**Calculated mean nearest-neighbour distance, formation energy, bulk modulus and shear modulus of crystals of four elements**

The table lists the mean nearest-neighbour distance, formation energy, bulk modulus and shear modulus of 8 crystals of four elements, as calculated with r2SCAN in the unnamed code.

| crystal | structure | mean nearest-neighbour distance (Å) | formation energy (eV/atom) | bulk modulus (GPa) | shear modulus (GPa) |
|---|---|---|---|---|---|
| ScAlCu2O4 | P-3m1 | 1.8825 | -2.368 | 163.6 | 60.41 |
| ZrHf2CN2 | P3m1 | 2.2586 | -1.686 | 255.8 | 180.06 |
| ZrSiN2O | P2_1 | 1.7435 | -1.952 | 75.7 | 40.72 |
| AlNi2AgTe4 | I-42m | 2.5330 | -0.178 | 60.6 | 12.32 |
| Sr2ZnAsP | Cmc2_1 | 2.7259 | -1.139 | 49.1 | 29.52 |
| ZnAl2SiAs4 | I-42m | 2.3996 | -0.452 | 76.3 | 46.38 |
| Ba2AlOsSe6 | Fm-3m | 2.7104 | -0.942 | 66.5 | 23.84 |
| Ca2TiSnO6 | Pmm2 | 2.0160 | -2.864 | 132.7 | 54.76 |

The mean nearest-neighbour distance is largest for Sr2ZnAsP, at 2.7259 Å, and smallest for ZrSiN2O, at 1.7435 Å. Crystals with a larger mean nearest-neighbour distance tend to have a higher formation energy as well. An exception is found in Sr2ZnAsP and AlNi2AgTe4: although the mean nearest-neighbour distance of Sr2ZnAsP is larger (2.7259 Å against 2.5330 Å), its formation energy is lower than that of AlNi2AgTe4 (-1.139 eV/atom against -0.178 eV/atom).